## Data set: change in volume per atom and distance to the site's neighbours of point defects in crystals that contain aluminium

What follows is a table of change in volume per atom and distance to the site's neighbours for 8 point defects in crystals that contain aluminium, computed with UPET at the PET-OMAD-S level.

```
crystal      crystal structure                      defect  change in volume (%)  mean distance to neighbours (Å)
AlGa2N3                   Immm                     6.67% C                  0.72                            2.080
TiNbAlC                  P-6m2                     12.5% N                 -0.50                            2.123
ZrHfAl4C5                  R3m   N-doped, cell of 33 atoms                 -0.43                            2.262
Al3Ga4P7                   R3m                    8.33% Si                 -0.46                            2.286
Al2In2SbAs3               Pmm2   P-doped, cell of 32 atoms                 -0.71                            2.491
Al4CuPt                   R-3m  Ge-doped, cell of 24 atoms                  0.06                            2.519
MgAl2Cu                   Cmcm  Si-doped, cell of 32 atoms                 -0.72                            2.818
Al4Ag3                  I4/mmm   B-doped, cell of 35 atoms                  0.58                            2.957
```

There is no evident connection between the change in volume per atom and the distance to the site's neighbours of the crystals listed here. Of all entries, B-doped Al4Ag3 has the largest distance to the site's neighbours, at 2.957 Å, while AlGa2N3 with 6.67% C has the smallest distance to the site's neighbours, at 2.080 Å.